The table lists bulk modulus, effective hole mass, elastic constant C33 and Poisson's ratio for 7 crystals of space group I-4, calculated with PBEsol in GPAW.

```
crystal     bulk modulus (GPa)  hole mass (mₑ)  C33 (GPa)  Poisson's ratio
Hf2SiGeO8                  247           1.403        359           0.3207
Al4SeC2S                   111           0.431        158           0.2616
Ga4SeC2S                   111           0.272        161           0.2704
Al4GaAs5                    72           0.203        108           0.2674
Be2SiGeAs4                  79           0.196        135           0.2164
BeCdSi2As4                  74           0.192        113           0.2589
In4SeC2S                    84           0.131        110           0.3094
```

Hf2SiGeO8 has the largest effective hole mass in the table (1.403 mₑ), and In4SeC2S has the smallest effective hole mass (0.131 mₑ). On the whole, the effective hole mass is larger for crystals whose elastic constant C33 is higher.

An exception: BeCdSi2As4 has a higher elastic constant C33 than Al4GaAs5 (113 GPa against 108 GPa), yet its effective hole mass is smaller (0.192 mₑ against 0.203 mₑ). In the series Al4SeC2S 0.431 mₑ, Ga4SeC2S 0.272 mₑ, In4SeC2S 0.131 mₑ, where one element moves down its group, the effective hole mass falls at each step.